On the density of states near the Fermi level and outward shift of the neighbours of point defects in crystals that contain calcium

The table below lists the density of states near the Fermi level and outward shift of the neighbours of 7 point defects in crystals that contain calcium, as calculated with PBE in the unnamed plane-wave code.

```
crystal     crystal structure                                             defect  DOS within 0.4 eV of the Fermi level (states/eV per atom)  mean outward shift of neighbours (Å)
CaLaSn               P6_3/mmc                Sn-on-Ca antisite, cell of 36 atoms                                                      0.731                                  -0.1
Ca3VAs2C                P-6m2                        V vacancy, cell of 27 atoms                                                      0.600                                   0.4
CaTl                CsCl type                       Tl vacancy, cell of 31 atoms                                                      0.562                                   0.0
SrCaCu10               P6/mmm  Ca-on-Cu antisite (site 1 of 3), cell of 36 atoms                                                      0.415                                   0.2
CaLaCu4Ge4               C2/m         Cu vacancy (site 2 of 2), cell of 29 atoms                                                      0.359                                  -0.1
CaZn4CdGe2               R-3m                       Ge vacancy, cell of 31 atoms                                                      0.337                                  -0.6
CaMgHf2P4              P4/mmm                Ca-on-Hf antisite, cell of 64 atoms                                                      0.294                                   0.1
```

Across these crystals, the density of states near the Fermi level varied without any evident pattern with respect to the outward shift of the neighbours. The highest density of states near the Fermi level in the table was that of the Sn-on-Ca antisite in CaLaSn (0.731 states/eV per atom), and the lowest was that of the Ca-on-Hf antisite in CaMgHf2P4 (0.294 states/eV per atom).